Carbon vacancies in crystals that contain carbon: outward shift of the neighbours and maximum shift of a host atom

Here we collect 11 carbon vacancies in crystals that contain carbon and list their outward shift of the neighbours and maximum shift of a host atom. All values were calculated with MACE-MPA-0, using MACE.

```
crystal    crystal structure                                               defect  mean outward shift of neighbours (Å)  max. shift of a host atom (Å)
ZrTa4C5                 I4/m  C vacancy (next to 4 Ta and 2 Zr), cell of 29 atoms                                  0.06                            0.1
Si5C3                     Cm            C vacancy (site 3 of 3), cell of 31 atoms                                 −0.24                            1.4
HfTaC2                  R-3m                          C vacancy, cell of 27 atoms                                  0.08                            0.1
Si4GeSnC4                R3m            C vacancy (site 2 of 4), cell of 29 atoms                                  0.00                            0.2
SnC                 wurtzite                          C vacancy, cell of 35 atoms                                 −0.08                            0.1
ZrTa7C8               I4/mmm            C vacancy (site 3 of 4), cell of 31 atoms                                  0.06                            0.1
Si5SnC6                 P3m1            C vacancy (site 1 of 6), cell of 47 atoms                                 −0.05                            0.1
Si2Ge3C                 P3m1                          C vacancy, cell of 23 atoms                                 −0.24                            1.6
MoSi4C5                 P3m1            C vacancy (site 5 of 5), cell of 39 atoms                                 −0.23                            0.2
Zr4ZnGeC2              P-6m2                          C vacancy, cell of 31 atoms                                  0.05                            0.1
MgPbC2N4                C2/m                          C vacancy, cell of 31 atoms                                 −0.66                            0.9
```

Here maximum shift of a host atom and outward shift of the neighbours tend to go in opposite directions: where the maximum shift of a host atom is larger, the outward shift of the neighbours is mostly smaller. The C vacancy in Si4GeSnC4 and the C vacancy in SnC run against this: the C vacancy in Si4GeSnC4 has the larger maximum shift of a host atom (0.2 Å against 0.1 Å), yet its outward shift of the neighbours is larger (0.00 Å against −0.08 Å). The largest outward shift of the neighbours in the table belongs to the C vacancy in HfTaC2, at 0.08 Å, and the smallest to the C vacancy in MgPbC2N4, at −0.66 Å. The mean outward shift of the neighbours is 0.07 Å for the 3 crystals that contain tantalum and −0.18 Å for all the others.